## Formation energy and maximum atomic spin moment of crystals that contain phosphorus

The table gives formation energy and maximum atomic spin moment for 18 crystals that contain phosphorus, calculated with PBE in VASP.

| crystal | structure | formation energy (eV/atom) | max. spin moment of an atom (μB) |
|---|---|---|---|
| TiVP | Pnma | -1.090 | 0.0 |
| NbNiP | Pnma | -0.849 | 0.0 |
| V12AsP6 | P-6 | -0.796 | 0.0 |
| NbNiAsP | Pnma | -0.571 | 0.0 |
| ZrFeP | Pnma | -1.086 | 0.0 |
| CoRu4SiP2 | Pbam | -0.357 | 0.0 |
| SrMn3Ni6P5 | P6_3/mmc | -0.601 | 0.0 |
| Ba2CoP3 | P2_1/c | -0.808 | 0.0 |
| V2NiP3 | C2/m | -0.682 | 0.0 |
| SrCo2P3 | P2_1/c | -0.536 | 0.4 |
| FeCoSi6P6 | P2_1 | -0.280 | 0.8 |
| Li2HfCoP2 | P-4m2 | -0.712 | 1.1 |
| SrMn9P5 | P6_3/mmc | -0.516 | 1.6 |
| Fe4RuB2P | I4/mcm | -0.274 | 1.8 |
| Mn2AlP2 | Cmmm | -0.031 | 1.9 |
| Mn4Ni4P7 | I4/mmm | -0.219 | 2.3 |
| Ca2Cr6P5 | I4/mmm | -0.533 | 2.4 |
| Mn4Sn2P | I4/mcm | -0.087 | 2.4 |

The formation energy is highest for Mn2AlP2 and lowest for TiVP. Broadly, formation energy rises with maximum atomic spin moment. An exception is Li2HfCoP2. Its maximum atomic spin moment, 1.1 μB, is larger than that of CoRu4SiP2, 0.0 μB, but its formation energy, -0.712 eV/atom, is lower than the -0.357 eV/atom of CoRu4SiP2. Averaged over the 5 crystals that contain manganese, the formation energy is -0.291 eV/atom, against -0.660 eV/atom for the rest.